This entry collects shear modulus, volume per atom and longitudinal speed of sound of 18 crystals that contain platinum. We calculated everything with EAM, using LAMMPS 22 Jul 2025.

```
crystal,structure,shear modulus (GPa),volume per atom (Å³),longitudinal speed of sound (km/s)
Ta4NiPt,I422,52.0,16.65,3.84
FeNi2Pt,Pmma,53.8,11.65,4.40
Cu2AgPt,I4/mmm,44.9,13.52,3.91
Co2NiPt3,C2/m,63.8,12.83,4.35
CoNiPt4,P4/mmm,68.3,13.52,4.27
Fe4CoNi4Pt,Pm,52.8,11.39,4.68
Fe4CoPt5,P4/mmm,59.4,12.85,4.27
Co2Cu4PdPt,P4mm,47.2,12.37,4.18
Co2Ni4Pt3,C2/m,57.6,11.94,4.40
Fe5Ni4Pt3,Pm,45.7,11.67,4.31
AgAuPt,C2/c,40.5,15.82,3.64
CoNiPdPt,Pm,59.8,12.86,4.62
AgAuPt2,C2/m,46.2,15.58,3.81
AlPtMo6,P-4m2,103.4,16.23,6.02
Fe2Co2NiPt,Amm2,67.0,11.51,4.98
CoPt,P4/mmm,66.7,12.88,4.46
CoCuPt2,R3m,59.3,13.23,4.11
Co2PdPt,C2/m,66.8,13.01,4.84
```

AlPtMo6 comes out with the highest shear modulus, 103.4 GPa. The lowest shear modulus belongs to AgAuPt, at 40.5 GPa. There is a general tendency for a higher shear modulus to come with a higher longitudinal speed of sound. Compare CoNiPt4 with Fe4CoNi4Pt: shear modulus is 68.3 GPa and 52.8 GPa, longitudinal speed of sound is 4.27 km/s and 4.68 km/s. So CoNiPt4 has the higher shear modulus but the lower longitudinal speed of sound.